### Lattice parameter c and mean nearest-neighbour distance across crystals of the NiAs type

Below are 16 crystals of the NiAs type. For each one, the table shows the lattice parameter c and mean nearest-neighbour distance that come out of our r2SCAN calculations in VASP 6.6.1.

| crystal | c (Å) | mean nearest-neighbour distance (Å) |
|---|---|---|
| KS | 9.21 | 3.1736 |
| ThSi | 7.39 | 3.0579 |
| PbS | 7.31 | 2.9954 |
| InSb | 7.27 | 3.0583 |
| GeSn | 6.84 | 2.8952 |
| ZrSi | 6.78 | 2.7552 |
| HfGe | 6.60 | 2.7460 |
| CrP | 5.95 | 2.3162 |
| SiGe | 5.76 | 2.6169 |
| PtSn | 5.48 | 2.7440 |
| PtGe | 5.38 | 2.5914 |
| LiBi | 5.37 | 2.7952 |
| PtSi | 5.30 | 2.5215 |
| NiS | 5.21 | 2.3626 |
| SiC | 4.70 | 2.0251 |
| NbCu | 4.68 | 2.4677 |

When the mean nearest-neighbour distance goes up, the lattice parameter c mostly goes up with it. Compare LiBi with CrP. With 2.7952 Å against 2.3162 Å, LiBi has the larger mean nearest-neighbour distance, yet its lattice parameter c of 5.37 Å comes out smaller than the 5.95 Å we find for CrP.

PtSi 2.5215 Å, PtGe 2.5914 Å, PtSn 2.7440 Å: we swap one element for the next one down its group, and the mean nearest-neighbour distance goes up at every step. Of all these crystals, SiC shows the smallest mean nearest-neighbour distance at 2.0251 Å, while KS reaches 3.1736 Å, the largest mean nearest-neighbour distance here.